Calculations with r2SCAN+D3(BJ)-ATM in the unnamed code give the maximum shift of a host atom, defect formation energy and density of states near the Fermi level of the 6 point defects in crystals that contain niobium shown in the table.

```
crystal    crystal structure                                      defect  max. shift of a host atom (Å)  defect formation energy (eV)  DOS within 0.4 eV of the Fermi level (states/eV per atom)
Nb15In                 Pm-3m            N interstitial, cell of 33 atoms                          0.414                         -2.36                                                        1.0
NbMoSe2S2               P3m1  S vacancy (next to 3 Mo), cell of 23 atoms                          0.082                          3.64                                                        0.4
NbSnS4                  P2/m            S interstitial, cell of 25 atoms                          1.005                          1.13                                                        0.3
NbN                NiAs type                 N vacancy, cell of 35 atoms                          0.032                          3.31                                                        0.2
NbVN2                    P-6  Nb vacancy (site 1 of 3), cell of 35 atoms                          0.176                          2.95                                                        0.2
Ta2Nb3N5               P-6m2  Nb vacancy (site 2 of 2), cell of 39 atoms                          0.160                          4.12                                                        0.2
```

A larger maximum shift of a host atom mostly goes with a lower defect formation energy in this table. The trend does not hold for every pair. The Nb vacancy in Ta2Nb3N5 has the larger maximum shift of a host atom (0.160 Å against 0.032 Å), yet its defect formation energy is higher than that of the N vacancy in NbN (4.12 eV against 3.31 eV). The defects are neutral, and their energies refer to atoms exchanged with the pure elements.